Calculated degree of spin polarisation near the Fermi level and density of states near the Fermi level of crystals of space group R3m

Below are 14 crystals of space group R3m with their degree of spin polarisation near the Fermi level and density of states near the Fermi level. All values were calculated with PBEsol in Quantum ESPRESSO.

```
crystal     degree of spin polarisation (%)  DOS within 0.2 eV of the Fermi level (states/eV per atom)
FeCoNi2                                  74                                                      1.183
Co3NiCu                                  65                                                      0.901
HfCrCN                                   54                                                      0.560
ZrCrCN                                   52                                                      0.581
FeCo2                                    43                                                      1.010
Fe2AsCl                                  39                                                      0.604
Al2CoCu2                                 39                                                      0.684
Mn2NiAuSb2                               30                                                      0.272
TiNi2Cu                                  30                                                      1.278
MnCo3Ni                                  25                                                      1.254
Co3NiRu3                                 23                                                      1.378
Mn2NiAgSb2                               18                                                      0.307
Co2RhRu2                                  6                                                      1.345
Mn2NiCuSb2                                1                                                      0.376
```

There is no obvious link between the density of states near the Fermi level and the degree of spin polarisation near the Fermi level here. Replacing one element by the next one down its group raises the degree of spin polarisation near the Fermi level at each step: Mn2NiCuSb2 1 %, Mn2NiAgSb2 18 %, Mn2NiAuSb2 30 %.